Collected here are the maximum atomic spin moment and maximum gap near the Fermi level of 6 point defects in crystals that contain zinc, as obtained from B3LYP calculations in VASP. Before these calculations, all structures were relaxed with r2SCAN.

```
crystal     crystal structure                        defect  max. spin moment of an atom (μB)  max. gap near the Fermi level (eV)
ZnF2                     Pbcn  Zn vacancy, cell of 23 atoms                              0.16                                5.46
ZnAlInSe4                 I-4    Cl-doped, cell of 35 atoms                              0.25                                1.30
Cu2ZnSnS4               I-42m    Mn-doped, cell of 32 atoms                              3.97                                0.72
Cu2ZnSnSe4                I-4    Co-doped, cell of 40 atoms                              2.25                                0.40
ScZnGaO4                  R3m     P-doped, cell of 28 atoms                              0.36                                1.21
Mg3ZnO4                  Cmmm  Zn vacancy, cell of 31 atoms                              0.24                                4.76
```

The maximum atomic spin moment spans from 0.16 μB for the Zn vacancy in ZnF2 up to 3.97 μB for Mn-doped Cu2ZnSnS4. A tendency can be seen for the maximum atomic spin moment to be smaller in crystals whose maximum gap near the Fermi level is larger. Mn-doped Cu2ZnSnS4 and Co-doped Cu2ZnSnSe4 run against this tendency: the maximum gap near the Fermi level of Mn-doped Cu2ZnSnS4 is larger (0.72 eV against 0.40 eV), yet its maximum atomic spin moment is larger (3.97 μB against 2.25 μB).